# On the volume per atom and maximum zone-centre phonon frequency without LO shift of crystals that contain gallium

The table lists volume per atom and maximum zone-centre phonon frequency without LO shift for 10 crystals that contain gallium, calculated with RPBE in SIESTA. Only the mean atomic mass is not a calculated quantity, as it is set by the formula. Since RPBE tends to give slightly larger volumes than measured, the densities are likely slightly too low.

```
crystal,mean atomic mass (u),volume per atom (Å³),"max. phonon at Γ, no LO shift (cm⁻¹)"
Ga3Sb2P (I-4m2),80.61,28.092,298.2
GaIn2As2P (P3m1),80.03,27.971,317.5
Ga2Pt (antifluorite),111.51,18.737,145.8
GaAs (zinc blende),72.32,25.150,248.3
Ga3Sb2As (Imm2),87.94,29.384,235.1
GaN (wurtzite),41.87,12.180,640.0
Ga3SbAs2 (P3m1),80.13,27.324,242.3
Ga2Au (antifluorite),112.14,20.854,143.8
GaInBiAs (Pmm2),117.11,33.162,196.8
ScGaO3 (R3m),32.54,12.301,657.7
```

Values of maximum zone-centre phonon frequency without LO shift run from 143.8 cm⁻¹ (Ga2Au) up to 657.7 cm⁻¹ (ScGaO3). Where the maximum zone-centre phonon frequency without LO shift is higher, the mean atomic mass is usually lower. This does not hold for Ga3Sb2P and GaAs. Although Ga3Sb2P has the higher maximum zone-centre phonon frequency without LO shift (298.2 cm⁻¹ against 248.3 cm⁻¹), its mean atomic mass of 80.61 u is higher than the 72.32 u of GaAs.